# Calculated change in volume per atom, distance to the site's neighbours and density of states near the Fermi level of point defects in crystals that contain germanium

Using CP2K 2026.2 and PBE, we obtained the change in volume per atom, distance to the site's neighbours and density of states near the Fermi level of 9 point defects in crystals that contain germanium, listed in the table that follows.

```
crystal,crystal structure,defect,change in volume (%),mean distance to neighbours (Å),DOS within 0.4 eV of the Fermi level (states/eV per atom)
Si2Ge7Sn,R3m,25% Ga,0.84,2.51,0.126
Si2GeC,Pmn2_1,12.5% P,4.17,2.30,0.106
Hf3Ge2,P4/mbm,"Sn-doped, cell of 30 atoms",1.61,2.89,0.641
Ge,diamond,"B-doped, cell of 32 atoms",-3.38,2.16,0.111
NaAlGe,P4/nmm,25% Hf,-6.40,3.24,0.445
W3Si5Ge,Cm,"In-doped, cell of 27 atoms",2.48,2.74,0.203
Si2Ge5Sn,P3m1,"Ga-doped, cell of 32 atoms",-1.78,2.44,0.097
MoGe2,Pnma,12.5% W,-0.02,2.70,0.154
TiNbGe2,Amm2,25% Ag,1.73,2.93,0.678
```

As a rule, though not a strict one, the density of states near the Fermi level increases along with the distance to the site's neighbours. The trend does not hold for Ga-doped Si2Ge5Sn and B-doped Ge. Although the distance to the site's neighbours of Ga-doped Si2Ge5Sn is larger (2.44 Å versus 2.16 Å), its density of states near the Fermi level (0.097 states/eV per atom) is lower than that of B-doped Ge (0.111 states/eV per atom).